We calculated the surface energy, work function and mean nearest-neighbour distance of 16 films with (110) faces that contain nitrogen with PBEsol, using VASP 6.6.1, and list them in the following table.

| crystal | crystal structure | film | surface energy (J/m²) | work function (eV) | mean nearest-neighbour distance (Å) |
|---|---|---|---|---|---|
| V2N(110) | I4_1/amd | 7.0 Å | 3.091 | 3.6 | 1.9024 |
| WMoN(110) | I4_1md | 7.5 Å | 3.026 | 4.3 | 2.0124 |
| Ti2N(110) | I4_1/amd | 4.4 Å | 2.990 | 3.3 | 1.9549 |
| TiMoN(110) | I4_1md | 7.4 Å | 2.978 | 3.6 | 1.9755 |
| GaN(110) | rock salt | 10.5 Å | 1.962 | 4.7 | 2.0424 |
| ZrHf2CN2(110) | I4mm | 4.5 Å | 1.891 | 2.6 | 2.1946 |
| HfTiCN(110) | P4/mmm | 4.4 Å | 1.861 | 2.9 | 2.1188 |
| Ti2VC2N(110) | I4mm | 4.2 Å | 1.771 | 3.5 | 2.0222 |
| ZrHfCN(110) | P4/mmm | 6.9 Å | 1.718 | 3.0 | 2.2269 |
| Ti4CN3(110) | P4/mmm | 10.6 Å | 1.587 | 3.2 | 2.0619 |
| Nb2VCN2(110) | I4/mmm | 6.5 Å | 1.513 | 3.4 | 2.0586 |
| SrLi4N2(110) | I4_1/amd | 6.7 Å | 1.455 | 3.1 | 1.9796 |
| ZrTi2N3(110) | I4/mmm | 8.7 Å | 1.447 | 2.5 | 2.0561 |
| MgTaN2(110) | P4/mmm | 4.4 Å | 1.338 | 2.5 | 2.0947 |
| LuTiN2(110) | P4/mmm | 8.9 Å | 1.089 | 2.3 | 2.1336 |
| GdYN2(110) | P4/mmm | 7.3 Å | 1.082 | 2.9 | 2.3629 |

V2N(110) sits at the bottom of the mean nearest-neighbour distance range with 1.9024 Å, and GdYN2(110) at the top with 2.3629 Å. A larger work function mostly goes with a smaller mean nearest-neighbour distance, though not in every case. GaN(110) runs against this trend: its work function is larger than that of Ti2N(110) (4.7 eV against 3.3 eV), yet its mean nearest-neighbour distance is larger (2.0424 Å against 1.9549 Å).